## Table of maximum gap near the Fermi level and maximum shift of a host atom for point defects in crystals that contain tellurium

This table gives maximum gap near the Fermi level and maximum shift of a host atom for 7 point defects in crystals that contain tellurium. The values are not measured. They were calculated with PBE+D3(BJ), using GPAW 26.7.0.

<table>
<tr><th>crystal</th><th>crystal structure</th><th>defect</th><th>max. gap near the Fermi level (eV)</th><th>max. shift of a host atom (Å)</th></tr>
<tr><td>Ga2TeSe</td><td>P6_3mc</td><td>Ga interstitial, cell of 33 atoms</td><td>0.252</td><td>0.2</td></tr>
<tr><td>W4TeSe7</td><td>P3m1</td><td>Se vacancy (site 7 of 7), cell of 35 atoms</td><td>0.555</td><td>0.1</td></tr>
<tr><td>W3MoTe2Se6</td><td>Pm</td><td>Se-on-Te antisite (next to 2 Mo and 1 W), cell of 24 atoms</td><td>0.775</td><td>0.0</td></tr>
<tr><td>Bi2Te3</td><td>R-3m</td><td>Bi vacancy, +1% biaxial strain in the (0001) plane, cell of 34 atoms</td><td>0.461</td><td>0.1</td></tr>
<tr><td>WMoTeSe3</td><td>P3m1</td><td>Se vacancy (site 3 of 3), cell of 23 atoms</td><td>0.437</td><td>0.1</td></tr>
<tr><td>W2Mo2TeSe7</td><td>P3m1</td><td>Te interstitial, cell of 37 atoms</td><td>0.210</td><td>1.8</td></tr>
<tr><td>Ga4TeSe3</td><td>P3m1</td><td>Se-on-Te antisite, cell of 32 atoms</td><td>0.484</td><td>0.1</td></tr>
</table>

The maximum gap near the Fermi level is largest for the Se-on-Te antisite in W3MoTe2Se6, at 0.775 eV, and smallest for the Te interstitial in W2Mo2TeSe7, at 0.210 eV. The table shows a tendency for the maximum shift of a host atom to decrease as the maximum gap near the Fermi level increases. Some crystals do not fit this tendency.